Computed density of states near the Fermi level and defect formation energy of point defects in crystals that contain carbon

Calculated with PBEsol in VASP, the density of states near the Fermi level and defect formation energy of 10 point defects in crystals that contain carbon are collected in the table below.

| crystal | crystal structure | defect | DOS within 0.4 eV of the Fermi level (states/eV per atom) | defect formation energy (eV) |
|---|---|---|---|---|
| TaNbC2 | P2/m | Ta vacancy (site 1 of 2), cell of 23 atoms | 0.31 | 5.025 |
| Hf4WC5 | R-3m | Hf vacancy (site 2 of 2), cell of 29 atoms | 0.38 | 9.643 |
| Zr8C3N5 | Cm | C-on-N antisite (site 5 of 5), cell of 32 atoms | 0.26 | 2.169 |
| ZrHf3C2N2 | Pmm2 | Hf vacancy (site 3 of 3), cell of 31 atoms | 0.16 | 5.297 |
| TaNb5C6 | P-6 | Nb vacancy (site 1 of 4), cell of 35 atoms | 0.40 | 2.767 |
| TiMoC | P3m1 | C vacancy, cell of 26 atoms | 0.68 | 2.300 |
| TaSiC2 | P3m1 | Si vacancy, cell of 35 atoms | 0.33 | 3.701 |
| Si7C | Amm2 | Si vacancy (site 2 of 5), cell of 31 atoms | 0.20 | 1.327 |
| Ti4AlInC2 | P-6m2 | Al vacancy, −1.5% biaxial strain in the (0001) plane, cell of 31 atoms | 0.51 | 3.073 |
| BaPd2TeC | P4mm | C vacancy, cell of 29 atoms | 0.44 | -1.902 |

With 0.68 states/eV per atom, the C vacancy in TiMoC has the highest density of states near the Fermi level listed, while the Hf vacancy in ZrHf3C2N2 has the lowest at 0.16 states/eV per atom. Density of states near the Fermi level shows no clear dependence on defect formation energy here.

Defect energies refer to neutral defects and to atoms exchanged with the pure elements.